Using MACE 0.3.16, I obtained the defect formation energy and maximum shift of a host atom of 14 hydrogen interstitials at the MACE-MPA-0 level. These calculated values are listed in the table.

```
crystal     crystal structure                            defect  defect formation energy (eV)  max. shift of a host atom (Å)
AlGa3GeO8                  Cm  H interstitial, cell of 27 atoms                         −0.07                          0.197
SiGe                       Cm  H interstitial, cell of 33 atoms                          1.01                          0.525
Sc2Ni2SnTe                R3m  H interstitial, cell of 25 atoms                          0.13                          0.110
Si3SnO8                  Cmmm  H interstitial, cell of 25 atoms                          0.66                          0.235
InP               zinc blende  H interstitial, cell of 33 atoms                          1.04                          0.779
Zr                        hcp  H interstitial, cell of 37 atoms                         −0.57                          0.028
Ga2InSbAs2               P3m1  H interstitial, cell of 25 atoms                          0.90                          0.545
SiGeSn2O8                Cmmm  H interstitial, cell of 25 atoms                          0.15                          0.263
Nb2AsC               P6_3/mmc  H interstitial, cell of 33 atoms                          0.55                          0.187
Zr3HfN4                 Pm-3m  H interstitial, cell of 33 atoms                          0.88                          0.147
LaYO3                      Cm  H interstitial, cell of 31 atoms                          0.66                          0.466
AlP                 NiAs type  H interstitial, cell of 49 atoms                          0.91                          0.224
GaInCu2O4               P-3m1  H interstitial, cell of 33 atoms                          0.47                          0.164
SiGeO4                 I4_1md  H interstitial, cell of 49 atoms                          0.49                          0.213
```

I find the highest defect formation energy for the H interstitial in InP (1.04 eV) and the lowest defect formation energy for the H interstitial in Zr (−0.57 eV). I observe a general tendency for the maximum shift of a host atom to be larger in crystals whose defect formation energy is higher, with some exceptions.

The trend breaks down for the H interstitial in Zr3HfN4 relative to the H interstitial in SiGeSn2O8. Its defect formation energy is higher, at 0.88 eV against 0.15 eV, but its maximum shift of a host atom is smaller, at 0.147 Å against 0.263 Å. Although the defect formation energy is almost equal for the H interstitial in Ga2InSbAs2 (0.90 eV) and the H interstitial in AlP (0.91 eV), the maximum shift of a host atom is 0.545 Å for the former and 0.224 Å for the latter. Each defect is treated as neutral, and atoms exchanged in forming it are referred to the pure elements.